This entry lists 16 films that contain cadmium together with their electron affinity, minimum direct gap, mean nearest-neighbour distance and surface energy, which I obtained from HSE06 calculations in the unnamed code.

```
crystal             crystal structure    film  electron affinity (eV)  minimum direct gap (eV)  mean nearest-neighbour distance (Å)  surface energy (J/m²)
CdSiN2(010)                    Pna2_1   6.7 Å                   3.615                      3.0                                 1.81                  1.805
CdGeN2(010)                    Pna2_1  10.3 Å                   4.194                      2.3                                 1.92                  1.557
Mg2ZnCdSe4(100)                 I-42m  11.8 Å                   5.121                      1.6                                 2.45                  1.061
CdSiP2(110)                     I-42d   6.0 Å                   4.530                      1.2                                 2.28                  0.788
CdAg2SiS4(100)                  I-42m  11.0 Å                   4.714                      2.1                                 2.25                  0.635
Mg2CdSeS2(100)                 Cmc2_1  18.5 Å                   3.283                      3.5                                 2.46                  0.548
Mg2ZnCd2S5(100)                  Imm2   4.0 Å                   3.189                      3.6                                 2.35                  0.408
Cd2SeS(110)                     I-42d   6.3 Å                   3.796                      2.5                                 2.52                  0.383
Zn2Cd2SeS3(11-20)                 R3m   8.0 Å                   3.740                      2.8                                 2.38                  0.359
Mg2Cd3Te3Se2(010)                  Cm   6.7 Å                   3.375                      2.7                                 2.64                  0.334
Cd3Hg2SeS4(100)                 I-4m2   8.3 Å                   4.324                      1.8                                 2.50                  0.290
InCdAgSe3(010)                     Cm   8.5 Å                   4.158                      2.0                                 2.57                  0.274
CdHgS2(100)                    Pna2_1  10.8 Å                   4.464                      1.8                                 2.48                  0.265
Zn2Cd3Te3S2(11-20)                R3m   8.5 Å                   3.604                      2.4                                 2.54                  0.148
CdSn4Se5(110)                    I4/m  13.2 Å                   3.555                      1.2                                 2.72                  0.141
CdHg2Se2S(100)                 Cmc2_1  19.2 Å                   4.886                      1.2                                 2.58                  0.132
```

There is a tendency for the mean nearest-neighbour distance to be smaller in crystals whose surface energy is higher, but it does not hold for every pair. An exception I find is Mg2Cd3Te3Se2(010), whose surface energy (0.334 J/m²) is higher than that of CdHgS2(100) (0.265 J/m²) while its mean nearest-neighbour distance (2.64 Å) is larger than that of CdHgS2(100) (2.48 Å).

Mg2ZnCdSe4(100) and CdAg2SiS4(100) are another exception: Mg2ZnCdSe4(100) has the higher surface energy (1.061 J/m² against 0.635 J/m²), yet its mean nearest-neighbour distance is larger (2.45 Å against 2.25 Å). CdSiN2(010) has the highest surface energy in the table, 1.805 J/m², and CdHg2Se2S(100) the lowest, 0.132 J/m². I get a mean surface energy of 1.076 J/m² for the 3 crystals that contain silicon and 0.454 J/m² for the remaining ones.